This entry records the density of states near the Fermi level and work function of 8 films that contain nickel. The values came from LDA calculations run in VASP. The crystal structures had been relaxed with r2SCAN before these calculations.

<table>
<tr><th>crystal</th><th>crystal structure</th><th>film</th><th>DOS within 0.2 eV of the Fermi level (states/eV per atom)</th><th>work function (eV)</th></tr>
<tr><td>Ni3Si(311)</td><td>Cu3Au type</td><td>7.3 Å</td><td>0.92</td><td>5.00</td></tr>
<tr><td>Al3NiPt(11-20)</td><td>P3m1</td><td>6.2 Å</td><td>0.39</td><td>4.87</td></tr>
<tr><td>NiMo2(101)</td><td>I4/mcm</td><td>5.5 Å</td><td>1.11</td><td>4.79</td></tr>
<tr><td>NiW(110)</td><td>P4/mmm</td><td>9.3 Å</td><td>0.97</td><td>4.67</td></tr>
<tr><td>TiNiGe2(100)</td><td>Pmn2_1</td><td>7.7 Å</td><td>0.63</td><td>4.60</td></tr>
<tr><td>ZnAl4Ni(100)</td><td>I422</td><td>12.1 Å</td><td>0.44</td><td>4.43</td></tr>
<tr><td>KNi2Se2(100)</td><td>I4/mmm</td><td>7.7 Å</td><td>1.06</td><td>4.11</td></tr>
<tr><td>LaNiSi2(001)</td><td>Cmcm</td><td>4.1 Å</td><td>0.85</td><td>3.83</td></tr>
</table>

No clear tendency linked the density of states near the Fermi level to the work function among these crystals. The largest work function in the table was found for Ni3Si(311), at 5.00 eV. The smallest work function was that of LaNiSi2(001), at 3.83 eV.